Each row is one of 8 crystals of space group P3. The columns hold the lattice parameter a and shear modulus. We calculated them in UPET with PET-OMat-S.

```
crystal       a (Å)  shear modulus (GPa)
Ta3VCr2C6    5.1101                  105
Ta3WMo2N6    5.1878                  131
Si5GeSnC5    5.7174                  129
Si5SnPbC5    5.8155                  102
Ni3SeS       5.8758                   46
Ca3Ag3AsP2   7.1423                   38
MgBe4CdTe6   7.2842                   22
ZrHf4Ta5Si6  7.7112                   76
```

The shear modulus spans a range from 22 GPa for MgBe4CdTe6 to 131 GPa for Ta3WMo2N6. In most cases a larger lattice parameter a goes with a lower shear modulus. ZrHf4Ta5Si6 and Ca3Ag3AsP2 break the pattern. ZrHf4Ta5Si6 has the larger lattice parameter a, at 7.7112 Å against 7.1423 Å. Its shear modulus, 76 GPa, is higher than the 38 GPa of Ca3Ag3AsP2. Si5SnPbC5 (5.8155 Å) and Ni3SeS (5.8758 Å) are nearly level in the lattice parameter a. In the shear modulus they are clearly apart, at 102 GPa and 46 GPa.